**Band gap and ionisation energy for a set of films that contain strontium**

The table lists the band gap and ionisation energy of 11 films that contain strontium. All values were calculated with HISS in the unnamed code. The structures used here come from an earlier relaxation with HSE06.

| crystal | crystal structure | film | band gap (eV) | ionisation energy (eV) |
|---|---|---|---|---|
| SrTa2O6(11-20) | P-31m | 10.6 Å | 6.677 | 9.4 |
| Sr2TiO4(100) | I4/mmm | 3.9 Å | 4.634 | 5.6 |
| Sr2ZnAsP(110) | Cmc2_1 | 12.2 Å | 1.429 | 3.1 |
| SrMg2As2(11-20) | P-3m1 | 8.8 Å | 2.153 | 4.8 |
| SrAlGaSe4(100) | P4/nbm | 3.8 Å | 3.723 | 6.7 |
| SrCa4O5(010) | C2/m | 5.1 Å | 3.074 | 4.4 |
| SrB2C2(100) | I4/mcm | 10.8 Å | 2.047 | 5.0 |
| Sr2MgSb2(100) | Cmc2_1 | 4.7 Å | 1.107 | 4.1 |
| Sr2SnO4(110) | Cmce | 13.0 Å | 4.828 | 6.9 |
| SrS3(010) | Aea2 | 16.1 Å | 2.741 | 6.0 |
| SrGeF6(110) | Fm-3m | 11.9 Å | 8.187 | 10.7 |

The largest band gap belongs to SrGeF6(110) (8.187 eV). The smallest band gap belongs to Sr2MgSb2(100) (1.107 eV). The table shows a trend. Where the band gap is larger, the ionisation energy is mostly higher. Compare SrCa4O5(010) and SrB2C2(100). SrCa4O5(010) has the larger band gap, 3.074 eV against 2.047 eV. But its ionisation energy is lower, 4.4 eV against 5.0 eV.